This table lists bulk modulus, elastic constant C13 and volume per atom for 15 crystals that contain tellurium, all calculated with MACE-MPA-0 in MACE.

| crystal | structure | bulk modulus (GPa) | C13 (GPa) | volume per atom (Å³) |
|---|---|---|---|---|
| Co10B4TeC | I422 | 238 | 180 | 9.294 |
| LaCeTeO2 | I4mm | 64 | 35 | 21.722 |
| Zn5CdTeS5 | P3m1 | 57 | 37 | 22.290 |
| GaAuTeSe | P4/mmm | 66 | 40 | 23.231 |
| Sc6TiTe2 | P-62m | 53 | 43 | 23.338 |
| PdPt3Te8 | R-3 | 70 | 55 | 25.156 |
| MgTe | NiAs type | 48 | 28 | 26.607 |
| Cu3BiTe4 | I-42m | 40 | 36 | 29.491 |
| Mg2TeSe | R3m | 43 | 29 | 30.603 |
| DyTlTeSe | R3m | 32 | 21 | 32.541 |
| Hg4Te2SeS | R3m | 38 | 23 | 33.074 |
| Cs2K3CuTeO2 | P-4m2 | 20 | 14 | 33.900 |
| MgHgTe2 | P3m1 | 34 | 20 | 35.815 |
| Cs2K3NaTeO2 | P-4m2 | 17 | 12 | 36.076 |
| CdHg2Te3 | P3m1 | 36 | 22 | 36.953 |

There's a general trend here: the higher the elastic constant C13, the higher the bulk modulus, more or less. It doesn't hold for Sc6TiTe2 compared with LaCeTeO2. Its elastic constant C13 is higher (43 GPa against 35 GPa), yet its bulk modulus, at 53 GPa, is lower than that of LaCeTeO2, at 64 GPa.